Table of formation energy and band gap for crystals that contain arsenic

This table gives formation energy and band gap for 16 crystals that contain arsenic. None of these values are measured. They come from r2SCAN+D4 calculations carried out in the unnamed plane-wave code.

```
crystal      structure  formation energy (eV/atom)  band gap (eV)
Cd3As2           Pn-3m                        0.01          0.000
In4SbAs3         P-43m                       -0.32          0.000
Hg2AsI             R3m                       -0.17          0.000
Al2InBi2As          Cm                       -0.14          0.000
Cu3AsS4          P-43m                       -0.33          0.000
Sr2As           I4/mmm                       -1.04          0.000
CuAgAs2Se2      Pmn2_1                       -0.11          0.000
Cu3AsSe3S          R3m                       -0.21          0.000
In7As6P            R3m                       -0.37          0.233
Al4BiSbAs2         R3m                       -0.30          0.350
Al2Ga3SbAs4        R3m                       -0.43          0.474
In3AsP2          I-4m2                       -0.37          0.739
Ga5AsP3N          Imm2                       -0.40          0.898
Al2In3As5        I-4m2                       -0.45          0.913
Al2InAsP2           Cm                       -0.58          1.829
BiSbAs2O8           Pm                       -1.43          3.871
```

Cd3As2 has the highest formation energy in the table (0.01 eV/atom), and BiSbAs2O8 the lowest (-1.43 eV/atom). Crystals with a larger band gap mostly have a lower formation energy, though this is a tendency and not a strict rule. Compare Al4BiSbAs2 with Sr2As. Although Al4BiSbAs2 has the larger band gap (0.350 eV versus 0.000 eV), its formation energy of -0.30 eV/atom is higher than the -1.04 eV/atom of Sr2As.